# Point defects in crystals that contain gallium and their calculated change in volume per atom, distance to the site's neighbours, substitution energy and maximum gap near the Fermi level

For 14 point defects in crystals that contain gallium, the change in volume per atom, distance to the site's neighbours, substitution energy and maximum gap near the Fermi level given below were obtained from r2SCAN+D3(BJ) calculations performed with the unnamed plane-wave code.

<table>
<tr><th>crystal</th><th>crystal structure</th><th>defect</th><th>change in volume (%)</th><th>mean distance to neighbours (Å)</th><th>substitution energy (eV)</th><th>max. gap near the Fermi level (eV)</th></tr>
<tr><td>GaN</td><td>zinc blende</td><td>Ag-doped, cell of 32 atoms</td><td>1.95</td><td>2.170</td><td>6.09</td><td>1.3</td></tr>
<tr><td>Ga3AlN4</td><td>P3m1</td><td>C-doped, cell of 32 atoms</td><td>0.69</td><td>1.952</td><td>3.71</td><td>2.4</td></tr>
<tr><td>GaBiTeO6</td><td>P312</td><td>Zn-doped, cell of 54 atoms</td><td>-0.31</td><td>2.057</td><td>2.84</td><td>2.8</td></tr>
<tr><td>GaP</td><td>zinc blende</td><td>Mo-doped, cell of 32 atoms</td><td>0.30</td><td>2.344</td><td>2.44</td><td>0.4</td></tr>
<tr><td>Al3Ga5Se4S4</td><td>P3m1</td><td>P-doped, cell of 48 atoms</td><td>-0.31</td><td>2.309</td><td>2.12</td><td>0.7</td></tr>
<tr><td>GaS</td><td>R-3m</td><td>Hg-doped, cell of 28 atoms</td><td>0.40</td><td>2.560</td><td>1.89</td><td>1.7</td></tr>
<tr><td>GaIn2Se3</td><td>P1</td><td>Ge-doped, cell of 36 atoms</td><td>0.32</td><td>2.582</td><td>1.83</td><td>0.6</td></tr>
<tr><td>Ga4Te3S</td><td>Cm</td><td>Fe-doped, cell of 32 atoms</td><td>-0.34</td><td>2.550</td><td>1.74</td><td>0.3</td></tr>
<tr><td>Ga3InCu4O8</td><td>P2/m</td><td>Hg-doped, cell of 32 atoms</td><td>2.47</td><td>2.151</td><td>1.71</td><td>0.4</td></tr>
<tr><td>GaInCuAgSe4</td><td>I-4</td><td>Hg-doped, cell of 32 atoms</td><td>-0.10</td><td>2.650</td><td>1.50</td><td>0.4</td></tr>
<tr><td>Ga3In3Te4Se2</td><td>Cm</td><td>Sb-doped, cell of 36 atoms</td><td>-1.33</td><td>2.726</td><td>1.49</td><td>0.6</td></tr>
<tr><td>Ga4Te3Se</td><td>P-3m1</td><td>P-doped, cell of 48 atoms</td><td>-2.03</td><td>2.319</td><td>0.80</td><td>0.5</td></tr>
<tr><td>GaSe</td><td>P-6m2</td><td>Li-doped, cell of 32 atoms</td><td>0.63</td><td>2.602</td><td>0.70</td><td>0.6</td></tr>
<tr><td>GaIn3TeSe3</td><td>P3m1</td><td>Br-doped, cell of 32 atoms</td><td>-0.76</td><td>2.834</td><td>-0.05</td><td>0.6</td></tr>
</table>

For most of the crystals, a larger distance to the site's neighbours goes together with a lower substitution energy. One departure from the trend involves Mo-doped GaP and Hg-doped Ga3InCu4O8: Mo-doped GaP has the larger distance to the site's neighbours of the two (2.344 Å versus 2.151 Å) but the higher substitution energy (2.44 eV versus 1.71 eV). The highest substitution energy in the table is that of Ag-doped GaN, at 6.09 eV, whereas Br-doped GaIn3TeSe3, at -0.05 eV, has the lowest. The mean substitution energy is 1.20 eV for the 7 crystals that contain selenium and 2.92 eV for the rest of the set. A similar distance to the site's neighbours does not imply a similar substitution energy, as Ag-doped GaN (2.170 Å, 6.09 eV) and Hg-doped Ga3InCu4O8 (2.151 Å, 1.71 eV) show. The energies of the neutral defects studied here correspond to the exchange of atoms with the pure elements.